### Minimum direct gap, density and volume per atom of crystals that contain sulfur

Listed below are 9 crystals that contain sulfur together with their minimum direct gap, density and volume per atom, each obtained from an LDA calculation in CP2K.

```
crystal           minimum direct gap (eV)  density (g/cm³)  volume per atom (Å³)
AgBiS2 (R-3m)                         1.0            7.584                20.853
InBi3Se3S3 (R3m)                      0.3            7.136                25.010
Cd2TeS (Cm)                           0.6            5.580                28.605
Zn3Se2S (P3m1)                        1.3            5.149                20.754
Cd6SeS5 (P3m1)                        0.6            5.075                24.916
MgCd2Se2S (Imm2)                      1.1            4.707                25.818
Zn4SeS3 (P-43m)                       1.8            4.660                19.449
SnSO4 (Pnma)                          4.0            4.525                13.136
MgZnSeS (R3m)                         1.8            3.761                22.154
```

At 28.605 Å³, the volume per atom of Cd2TeS exceeds that of every other entry, and at 13.136 Å³, the volume per atom of SnSO4 is below all the rest. Crystals with a larger minimum direct gap tend, on the whole, to have a smaller volume per atom. One departure from the trend involves MgCd2Se2S and Cd6SeS5. The minimum direct gap is 1.1 eV for MgCd2Se2S and 0.6 eV for Cd6SeS5, whereas the volume per atom is 25.818 Å³ and 24.916 Å³ respectively, so the volume per atom of MgCd2Se2S is larger despite its larger minimum direct gap. Averaged over the 3 crystals that contain cadmium, the volume per atom is 26.446 Å³. For the remaining crystals the average is 20.226 Å³.

LDA usually gives volumes slightly smaller than measured, and so densities slightly too high. Calculations of this kind do not show whether all of these crystals can be made, and some exist only on paper.